## Density, elastic constant C44 and minimum optical phonon frequency of crystals that contain cobalt

Below you will find 8 crystals that contain cobalt, together with their density, elastic constant C44 and minimum optical phonon frequency. These numbers were calculated using SevenNet 0.13.0 and SevenNet-l3i5.

| crystal | density (g/cm³) | C44 (GPa) | min. optical phonon at Γ (cm⁻¹) |
|---|---|---|---|
| Co2Ni2GeSn (P3m1) | 9.19 | 22.0 | 72.21 |
| MgGa6Co6 (P6/mmm) | 7.64 | 42.5 | 45.31 |
| Zn3Co (P4_2/mnm) | 6.81 | 46.5 | 31.75 |
| CoCu2Au (F-43m) | 11.89 | 67.7 | 107.84 |
| TiAlCoPt (P4mm) | 9.79 | 69.8 | 94.06 |
| Co2RhRu (P3m1) | 10.48 | 74.5 | 84.33 |
| Co3PdPt2 (P4/mmm) | 13.76 | 98.7 | 59.88 |
| CoNi2W (F-43m) | 12.42 | 157.0 | 129.76 |

As a rule, crystals with a higher density also have a higher elastic constant C44, though there are exceptions. Compared with Zn3Co, Co2Ni2GeSn has the higher density (9.19 g/cm³ against 6.81 g/cm³), yet its elastic constant C44 of 22.0 GPa is lower than the 46.5 GPa of Zn3Co. The elastic constant C44 ranges from 22.0 GPa for Co2Ni2GeSn up to 157.0 GPa for CoNi2W.